### Calculated density, formation energy and effective hole mass of crystals of space group Cm

The table lists the density, formation energy and effective hole mass of 10 crystals of space group Cm, calculated with r2SCAN in VASP 6.6.1.

```
crystal        density (g/cm³)  formation energy (eV/atom)  hole mass (mₑ)
Ge6Te5Se                  5.85                       -0.05           0.212
Si7SnC8                   3.89                       -0.16           0.682
AlGaInAsP2                4.22                       -0.50           0.235
Cd3Pb9Te6SeS5             7.61                       -0.55           0.394
Cd6Te3Se2S                5.51                       -0.65           0.262
Zn2Cd3Se2S3               4.97                       -0.82           0.332
Zn2SeS                    4.75                       -0.90           0.406
Mg2ZnCd5O8                5.73                       -1.67           0.677
HfSi2Ge4SnO16             6.45                       -2.30           1.463
Al3GaO6                   4.26                       -3.04           3.944
```

In this set of crystals, the effective hole mass varied without any apparent dependence on the density. The density was highest for Cd3Pb9Te6SeS5 (7.61 g/cm³) and lowest for Si7SnC8 (3.89 g/cm³).